### Selected vanadium-doped crystals and their calculated change in volume per atom and substitution energy

Calculations with MACE-MPA-0 in MACE provided the change in volume per atom and substitution energy of the 9 vanadium-doped crystals collected in the following table.

```
crystal	crystal structure	defect	change in volume (%)	substitution energy (eV)
Mo3Te4	R-3	V-doped, cell of 28 atoms	-0.4	-0.207
TaNb3Al12	Pmmm	V-doped, cell of 32 atoms	-0.9	0.754
Zr4Ti4N5	P-4m2	V-doped, cell of 26 atoms	-0.5	1.032
TaNbC2	P-6m2	V-doped, cell of 32 atoms	-0.8	0.288
ZrHfTi2N4	Cmmm	V-doped, cell of 32 atoms	-1.8	1.523
CrMo3N4	P-3m1	V-doped, cell of 32 atoms	0.1	-1.211
Ta2Ni3	P4/nmm	V-doped, cell of 40 atoms	-0.9	0.607
HfWN2	P-6m2	V-doped, cell of 36 atoms	-1.5	0.016
W	Pm-3n	V-doped, cell of 32 atoms	-0.4	-0.381
```

Crystals with a higher substitution energy generally have a smaller change in volume per atom, although the relation is not strict. One deviation concerns V-doped Zr4Ti4N5 and V-doped HfWN2. The substitution energy is higher for V-doped Zr4Ti4N5, at 1.032 eV against 0.016 eV, but the change in volume per atom of V-doped Zr4Ti4N5, -0.5 %, is larger than that of V-doped HfWN2, -1.5 %. The highest substitution energy in the table belongs to V-doped ZrHfTi2N4, with 1.523 eV. The lowest substitution energy is that of V-doped CrMo3N4, with -1.211 eV.

The defects are neutral, and their energies correspond to the exchange of atoms with the elements in their pure form.